# Data for crystals that contain hafnium: shear modulus and mean nearest-neighbour distance

The table lists the shear modulus and mean nearest-neighbour distance of 14 crystals that contain hafnium, calculated with PET-OMat-S in UPET. The column of mean atomic mass is obtained directly from the composition. These results do not establish that every crystal listed can be made. Some of the crystals exist only on paper.

\begin{tabular}{lrrr}
\hline
crystal & shear modulus (GPa) & mean nearest-neighbour distance (Å) & mean atomic mass (u) \\
\hline
Hf4Sn3 (P6/mmm) & 43 & 2.887 & 153 \\
Hf3TiZnAu (Cm) & 50 & 2.873 & 141 \\
Hf3Ti2Ge3 (P6\_3/mcm) & 77 & 2.711 & 106 \\
Hf3TaSiGe (Aem2) & 98 & 2.707 & 136 \\
HfTi3Si8 (C222) & 99 & 2.556 & 46 \\
ScHf3Ti4Si8 (Pm) & 88 & 2.534 & 62 \\
Hf2CoNiPt2Si4 (Cm) & 70 & 2.436 & 98 \\
HfMn3Fe3Si6 (P2) & 110 & 2.421 & 52 \\
Zr2Hf2CN3 (R3m) & 144 & 2.276 & 74 \\
ZrHf2CN2 (Imm2) & 153 & 2.274 & 81 \\
HfNb3O8 (C2/m) & 83 & 2.065 & 49 \\
HfNbVMoO8 (P2) & 42 & 2.012 & 46 \\
ZrHfSi8C10 (Cm) & 108 & 1.918 & 31 \\
Hf3GeO8 (C2) & 16 & 1.862 & 61 \\
\hline
\end{tabular}

The shear modulus ranges from 16 GPa for Hf3GeO8 to 153 GPa for ZrHf2CN2. Within this set, the mean atomic mass gives no useful indication of the shear modulus.